### Point defects in crystals that contain iridium and their computed density of states near the Fermi level, maximum shift of a host atom and defect formation energy

Here we gather the calculated density of states near the Fermi level, maximum shift of a host atom and defect formation energy of 11 point defects in crystals that contain iridium. Every value was obtained with PBE using VASP 6.6.1.

| crystal | crystal structure | defect | DOS within 0.4 eV of the Fermi level (states/eV per atom) | max. shift of a host atom (Å) | defect formation energy (eV) |
|---|---|---|---|---|---|
| La2Ir2I | P6_3/mmc | I vacancy, cell of 29 atoms | 0.72 | 0.0 | 3.5 |
| Ag2AuIr | Pmm2 | Ir-on-Au antisite, cell of 32 atoms | 0.69 | 0.1 | 0.3 |
| IrTeSe | R3 | Se vacancy (site 2 of 2), cell of 23 atoms | 0.57 | 0.4 | 1.5 |
| Ti2PdIrSi4 | Pm | Si interstitial, cell of 33 atoms | 0.56 | 1.2 | 1.3 |
| IrO2 | rutile | C interstitial, cell of 25 atoms | 0.49 | 1.2 | 3.9 |
| Ir2RuWO8 | Cmmm | O interstitial, cell of 25 atoms | 0.40 | 0.7 | 3.0 |
| Al5Cu2AgIr2 | Cm | Al vacancy (next to 2 Ag, 2 Al, 3 Cu and 3 Ir), cell of 29 atoms | 0.39 | 0.3 | 2.1 |
| Ir3WO8 | Immm | N interstitial, cell of 25 atoms | 0.37 | 1.3 | 3.4 |
| Al4CuIrRu2 | Pmmm | Al-on-Ir antisite, cell of 32 atoms | 0.32 | 0.1 | 2.0 |
| PdPt2IrSi4 | Pm | Si vacancy (site 3 of 4), +2% biaxial strain in the (001) plane, cell of 31 atoms | 0.30 | 0.2 | 2.2 |
| Al2PtIr | P4/mmm | Al vacancy, cell of 31 atoms | 0.23 | 0.1 | 1.8 |

Comparing the defect formation energy with the maximum shift of a host atom across the table, we find no consistent pattern connecting them. These are neutral defects, and their energies are stated for the exchange of atoms with the pure elements.